For 9 films with (010) faces that contain boron, PET-OMat-S calculations in UPET yield the surface energy and mean nearest-neighbour distance shown in the table.

<table>
<tr><th>crystal</th><th>crystal structure</th><th>film</th><th>surface energy (J/m²)</th><th>mean nearest-neighbour distance (Å)</th></tr>
<tr><td>Al2In2BP5(010)</td><td>Cm</td><td>5.8 Å</td><td>0.7</td><td>2.231</td></tr>
<tr><td>FeCoB(010)</td><td>Ima2</td><td>10.1 Å</td><td>3.2</td><td>2.039</td></tr>
<tr><td>CoNiB(010)</td><td>Ima2</td><td>7.5 Å</td><td>2.9</td><td>2.005</td></tr>
<tr><td>Ti2BC(010)</td><td>P2_1/m</td><td>9.1 Å</td><td>3.2</td><td>1.989</td></tr>
<tr><td>FeNiB2(010)</td><td>Pmn2_1</td><td>15.6 Å</td><td>2.1</td><td>1.944</td></tr>
<tr><td>FeCoB2(010)</td><td>Pmc2_1</td><td>11.8 Å</td><td>2.9</td><td>1.936</td></tr>
<tr><td>CoNiB2(010)</td><td>Amm2</td><td>7.2 Å</td><td>2.7</td><td>1.924</td></tr>
<tr><td>VCr3B3C(010)</td><td>Amm2</td><td>7.3 Å</td><td>3.5</td><td>1.917</td></tr>
<tr><td>AlBPN(010)</td><td>Cm</td><td>7.7 Å</td><td>0.7</td><td>1.750</td></tr>
</table>

In this set the mean nearest-neighbour distance does not follow the surface energy in any clear way.